**Computed electron affinity, band gap and ionisation energy across sheets that contain cadmium**

The table below lists the calculated electron affinity, band gap and ionisation energy of 9 sheets that contain cadmium. All values were obtained with HSE06 in VASP 6.6.1. These calculations start from structures that had previously been relaxed with PBE+D3(BJ).

| crystal | form | electron affinity (eV) | band gap (eV) | ionisation energy (eV) |
|---|---|---|---|---|
| ZnCdP2S6 | 2 layers | 3.559 | 3.25 | 6.81 |
| MgCdBr2Cl2 | single layer | 3.197 | 4.92 | 8.12 |
| CdBr2 | 2 layers | 3.753 | 4.28 | 8.03 |
| CdCl2 | parallel, Cl over Cd | 3.766 | 5.18 | 8.94 |
| CdF2 | turned 180°, F over F | 4.712 | 5.66 | 10.37 |
| CdPbI4 | single layer | 3.495 | 3.17 | 6.66 |
| Cd2AsI | single layer | 3.502 | 1.07 | 4.58 |
| CdI2 | single layer | 3.518 | 3.44 | 6.96 |
| MgCdCl4 | 2 layers | 3.283 | 5.56 | 8.85 |

The band gap ranges from 1.07 eV for Cd2AsI to 5.66 eV for CdF2. The ionisation energy and the band gap tend to rise together: a higher ionisation energy usually comes with a larger band gap. An exception is found in CdCl2 and MgCdCl4. The ionisation energy is 8.94 eV for CdCl2 and 8.85 eV for MgCdCl4, so CdCl2 has the higher ionisation energy, while its band gap, 5.18 eV, is smaller than that of MgCdCl4, 5.56 eV. The mean band gap is 4.81 eV for the crystals outside the group of 3 that contain iodine, and 2.56 eV within that group.